Calculated maximum atomic spin moment and maximum gap near the Fermi level of point defects in crystals that contain magnesium

For 6 point defects in crystals that contain magnesium, the maximum atomic spin moment and maximum gap near the Fermi level were calculated with optB86b-vdW. The calculations were performed with VASP, and the results are collected in the table. The structures used here were obtained from a previous relaxation with r2SCAN.

```
crystal	crystal structure	defect	max. spin moment of an atom (μB)	max. gap near the Fermi level (eV)
La2MgGeO6	R-3	In-doped, cell of 40 atoms	0.056	4.3
Mg2HfGeO6	R3	Ga-doped, cell of 40 atoms	0.086	4.1
Mg2SiO4	P-3m1	Ga-doped, cell of 42 atoms	0.155	4.6
MgGeP2	I-42d	Bi-doped, cell of 40 atoms	0.201	0.6
MgS	P3m1	Mg vacancy (site 6 of 8), cell of 63 atoms	0.349	2.7
MgCN2	P6_3/mmc	Au-doped, cell of 72 atoms	0.384	1.9
```

Where the maximum gap near the Fermi level is larger, the maximum atomic spin moment is mostly smaller. Counter to this tendency, the maximum atomic spin moment of Ga-doped Mg2SiO4 (0.155 μB) is larger than that of In-doped La2MgGeO6 (0.056 μB), even though the maximum gap near the Fermi level of Ga-doped Mg2SiO4 is larger (4.6 eV vs 4.3 eV).